Table of lattice parameter a and band gap for crystals of space group R3m that contain selenium

revTPSS calculations in VASP 6.6.1 gave the lattice parameter a and band gap listed here for 7 crystals of space group R3m that contain selenium.

| crystal | a (Å) | band gap (eV) |
|---|---|---|
| Zr2HfTiSe8 | 4.9533 | 0.00 |
| CdPbTeSe | 4.3139 | 0.21 |
| HgPb4Te4Se | 4.5060 | 0.51 |
| CdPb4Te4Se | 4.4809 | 0.70 |
| CdPbSeS | 4.1075 | 0.77 |
| Mg4TeSe3 | 4.3058 | 1.81 |
| Mg4Se3S | 4.1666 | 2.88 |

On the whole, the lattice parameter a is smaller where the band gap is larger. Not all crystals follow this. HgPb4Te4Se has a larger band gap than CdPbTeSe (0.51 eV against 0.21 eV) but a larger lattice parameter a (4.5060 Å against 4.3139 Å). Of the crystals, 4 contain lead. Their mean band gap is 0.55 eV, against 1.56 eV for the others.